A table of volume per atom, formation energy and density of states near the Fermi level for crystals of space group P4/nmm that contain silicon

We look at 14 crystals of space group P4/nmm that contain silicon in this table. The columns hold the volume per atom, formation energy and density of states near the Fermi level. Every value was calculated with the unnamed code using PBEsol.

\begin{tabular}{lrrr}
\hline
crystal & volume per atom (Å³) & formation energy (eV/atom) & DOS within 0.2 eV of the Fermi level (states/eV per atom) \\
\hline
NaCdSi & 22.47 & 0.0998 & 0.392 \\
PdSiGe & 16.03 & -0.0028 & 0.481 \\
NbSiC & 11.73 & -0.1581 & 0.456 \\
RuSiGe & 15.00 & -0.3540 & 0.281 \\
TaSiGe & 15.14 & -0.3847 & 0.272 \\
YReSi & 18.54 & -0.5297 & 0.810 \\
TiTaSi & 16.21 & -0.5532 & 0.580 \\
TaSiAs & 15.81 & -0.5900 & 0.237 \\
ThCu2Si2 & 16.21 & -0.5983 & 0.286 \\
YFeSi & 17.14 & -0.7150 & 0.915 \\
ScTiSi & 17.60 & -0.7387 & 0.865 \\
ZrTaSi & 17.75 & -0.7568 & 0.446 \\
TiSiN2 & 8.76 & -0.9951 & 0.385 \\
LaPt2Si2 & 17.89 & -1.1663 & 0.527 \\
\hline
\end{tabular}

Start with the extremes. NaCdSi has the highest formation energy in the table, at 0.0998 eV/atom. LaPt2Si2 has the lowest, at −1.1663 eV/atom. Look at the density of states near the Fermi level and formation energy columns side by side. No clear trend appears in this set. Now group the crystals. Take the 3 that contain germanium. Their formation energy averages −0.2472 eV/atom. For the rest, the average is −0.6092 eV/atom.